Results for crystals that contain oxygen: mean nearest-neighbour distance and minimum direct gap

Below are mean nearest-neighbour distance and minimum direct gap for 15 crystals that contain oxygen. These are calculated values, obtained with RPBE in VASP. Mean atomic masses are given from the formula and are not calculation results.

| crystal | mean nearest-neighbour distance (Å) | minimum direct gap (eV) | mean atomic mass (u) |
|---|---|---|---|
| GaBO3 (R-3c) | 1.52 | 3.522 | 25.7 |
| TiSiO4 (P-3m1) | 1.71 | 3.159 | 23.3 |
| HfSiO4 (P-3m1) | 1.76 | 3.964 | 45.1 |
| Ge2SnO6 (C222) | 1.78 | 2.346 | 40.0 |
| Ti2N2O (Cmc2_1) | 1.87 | 2.088 | 27.9 |
| Al2O3 (R3m) | 1.89 | 3.960 | 20.4 |
| ScAl2GaO6 (I-42m) | 1.93 | 2.129 | 26.5 |
| TiO2 (P4_2/mnm) | 1.97 | 1.837 | 26.6 |
| YTaO4 (C2/c) | 1.98 | 4.277 | 55.6 |
| LaScAl2O6 (R32) | 1.99 | 3.775 | 33.4 |
| ScAl2BiO6 (I-42m) | 2.00 | 2.638 | 40.4 |
| Zr2HfTiO8 (Immm) | 2.05 | 2.519 | 44.7 |
| BaTiO3 (cubic perovskite) | 2.20 | 1.887 | 46.6 |
| Ba2YNbO6 (Fm-3m) | 2.26 | 2.879 | 55.2 |
| BaSrHf2O6 (P4/mmm) | 2.26 | 3.979 | 67.8 |

A larger mean nearest-neighbour distance tends to go with a higher mean atomic mass. This is a tendency, not a strict rule. The tendency does not hold for TiO2 and HfSiO4. Here TiO2 has the larger mean nearest-neighbour distance, 1.97 Å against 1.76 Å, but a lower mean atomic mass, 26.6 u against 45.1 u. YTaO4 and LaScAl2O6 are close in mean nearest-neighbour distance (1.98 Å, 1.99 Å) but not in mean atomic mass (55.6 u, 33.4 u).